### Calculated volume per atom and shear modulus of crystals of space group Imm2 that contain arsenic

This table collects calculated volume per atom and shear modulus for 9 crystals of space group Imm2 that contain arsenic, obtained with PET-OMAD-S in UPET.

\begin{tabular}{lrr}
\hline
crystal & volume per atom (Å³) & shear modulus (GPa) \\
\hline
B3SbAsP & 14.2 & 96 \\
AlB4As5 & 15.2 & 82 \\
AlB4Sb2As3 & 16.9 & 71 \\
GaIn2AsN2 & 17.5 & 40 \\
Al2GaAs2N & 18.1 & 49 \\
TaNbBiAs & 19.7 & 63 \\
Al2Ga3SbAs4 & 23.9 & 35 \\
Al5Sb3As2 & 26.5 & 31 \\
NbBiAs2I2 & 31.0 & 11 \\
\hline
\end{tabular}

The largest volume per atom in the table belongs to NbBiAs2I2, at 31.0 Å³, and the smallest to B3SbAsP, at 14.2 Å³. As a tendency, the volume per atom and the shear modulus move in opposite directions. An exception appears when TaNbBiAs is compared with GaIn2AsN2. With a volume per atom of 19.7 Å³ against 17.5 Å³, TaNbBiAs has the larger volume per atom, while its shear modulus (63 GPa) is higher than that of GaIn2AsN2 (40 GPa).